Table of densities of states near the Fermi level for crystals of space group P6/mmm

The densities of states near the Fermi level given here for 14 crystals of space group P6/mmm came from LDA calculations run in GPAW. The crystal structures had been relaxed with r2SCAN before these calculations. The mean atomic mass was worked out from the formula and was not part of the computed results.

| crystal | mean atomic mass (u) | DOS within 0.2 eV of the Fermi level (states/eV per atom) |
|---|---|---|
| HfB2 | 66.7 | 0.101 |
| MgB2 | 15.3 | 0.225 |
| LaIr3Si2 | 128.6 | 0.246 |
| RhPb | 155.1 | 0.377 |
| IrPb | 199.7 | 0.393 |
| BaAu5 | 187.0 | 0.475 |
| BaPb5 | 195.6 | 0.478 |
| Ni3CuSn2 | 79.5 | 0.518 |
| HfSi2 | 78.2 | 0.523 |
| HfBe2 | 65.5 | 0.539 |
| Ni3Sn2Sb | 89.2 | 0.673 |
| PtPb | 201.1 | 0.754 |
| Cu3W4 | 132.3 | 0.831 |
| LaCo5 | 72.3 | 1.766 |

In this set, the density of states near the Fermi level did not follow the mean atomic mass in any clear way. The highest density of states near the Fermi level in the table belonged to LaCo5 (1.766 states/eV per atom), the lowest to HfB2 (0.101 states/eV per atom).